## Results for sheets that contain bismuth: band gap and mean nearest-neighbour distance

Below are calculated band gap and mean nearest-neighbour distance for 16 sheets that contain bismuth. The values come from PBE+D3(BJ) calculations run in GPAW.

| crystal | form | band gap (eV) | mean nearest-neighbour distance (Å) |
|---|---|---|---|
| Bi2Te3 | turned 180°, Te over Bi | 0.6 | 3.0915 |
| BiI3 | 4 layers | 2.4 | 3.0914 |
| PdBi2 | single layer | 0.0 | 2.9623 |
| MnBi2Te4 | turned 180°, Te over Te | 0.5 | 2.9616 |
| Bi2TeSe2 | turned 180°, Se over Te | 0.8 | 2.9402 |
| Bi2SbAsTe5Se | single layer | 0.5 | 2.9387 |
| BiAsTe2Se | single layer | 0.8 | 2.9059 |
| Bi2Se2S | single layer | 1.0 | 2.8733 |
| Sc3BiTe5Se | single layer | 0.7 | 2.8148 |
| SnBiSbS4 | single layer | 0.7 | 2.7630 |
| NbBiCl | single layer | 0.0 | 2.6975 |
| TaBiSe2S2 | 2 layers | 0.0 | 2.5477 |
| ScBiS3 | single layer | 2.1 | 2.5426 |
| LaBiS2O | single layer | 0.9 | 2.5123 |
| AlBiS3 | single layer | 1.4 | 2.4231 |
| NbBiC2 | 4 layers | 0.0 | 2.1173 |

There is no clear relation between mean nearest-neighbour distance and band gap in this table. The mean nearest-neighbour distance of TaBiSe2S2 (2.5477 Å) is close to that of ScBiS3 (2.5426 Å). Their band gaps, 0.0 eV and 2.1 eV, are not.